# Minimum optical phonon frequency, volume per atom and maximum zone-centre phonon frequency without LO shift for a set of crystals of three elements

For 10 crystals of three elements I computed the minimum optical phonon frequency, volume per atom and maximum zone-centre phonon frequency without LO shift with EAM in LAMMPS, and the results are collected in the table below.

```json
[
  {"crystal": "Fe2Co3Ni3 (R-3m)", "min. optical phonon at Γ (cm⁻¹)": 114, "volume per atom (Å³)": 11.281, "max. phonon at Γ, no LO shift (cm⁻¹)": 281.25},
  {"crystal": "Fe3Ni2Pt (Cmmm)", "min. optical phonon at Γ (cm⁻¹)": 124, "volume per atom (Å³)": 11.543, "max. phonon at Γ, no LO shift (cm⁻¹)": 285.16},
  {"crystal": "Co2Ni4Pd (R-3m)", "min. optical phonon at Γ (cm⁻¹)": 54, "volume per atom (Å³)": 11.668, "max. phonon at Γ, no LO shift (cm⁻¹)": 308.15},
  {"crystal": "Fe4Co3Pd (P4/mmm)", "min. optical phonon at Γ (cm⁻¹)": 82, "volume per atom (Å³)": 11.781, "max. phonon at Γ, no LO shift (cm⁻¹)": 311.85},
  {"crystal": "Co6WMo (P-6m2)", "min. optical phonon at Γ (cm⁻¹)": -90, "volume per atom (Å³)": 12.170, "max. phonon at Γ, no LO shift (cm⁻¹)": 293.45},
  {"crystal": "FeNi2Pt2 (Imm2)", "min. optical phonon at Γ (cm⁻¹)": 66, "volume per atom (Å³)": 12.370, "max. phonon at Γ, no LO shift (cm⁻¹)": 265.56},
  {"crystal": "Co4NiPd3 (Amm2)", "min. optical phonon at Γ (cm⁻¹)": 99, "volume per atom (Å³)": 12.720, "max. phonon at Γ, no LO shift (cm⁻¹)": 268.69},
  {"crystal": "Co2AgPd (P2/m)", "min. optical phonon at Γ (cm⁻¹)": 77, "volume per atom (Å³)": 13.716, "max. phonon at Γ, no LO shift (cm⁻¹)": 257.84},
  {"crystal": "Co2Pd5Pt (Pm)", "min. optical phonon at Γ (cm⁻¹)": 83, "volume per atom (Å³)": 13.891, "max. phonon at Γ, no LO shift (cm⁻¹)": 244.47},
  {"crystal": "CoAgAu2 (C2/m)", "min. optical phonon at Γ (cm⁻¹)": 76, "volume per atom (Å³)": 15.479, "max. phonon at Γ, no LO shift (cm⁻¹)": 193.49}
]
```

Looking at the maximum zone-centre phonon frequency without LO shift, the extremes are Fe4Co3Pd at 311.85 cm⁻¹ and CoAgAu2 at 193.49 cm⁻¹. As a rough rule in this table, the maximum zone-centre phonon frequency without LO shift is lower for crystals whose volume per atom is larger, although not every pair follows it. One pair that goes against the trend is Fe4Co3Pd and Fe2Co3Ni3. The volume per atom is 11.781 Å³ for Fe4Co3Pd and 11.281 Å³ for Fe2Co3Ni3, while the maximum zone-centre phonon frequency without LO shift is 311.85 cm⁻¹ and 281.25 cm⁻¹, so the maximum zone-centre phonon frequency without LO shift of Fe4Co3Pd is higher despite its larger volume per atom. The phonon frequencies are given with a sign convention in which imaginary values appear as negative numbers. If you see one, the structure is not stable in the form shown.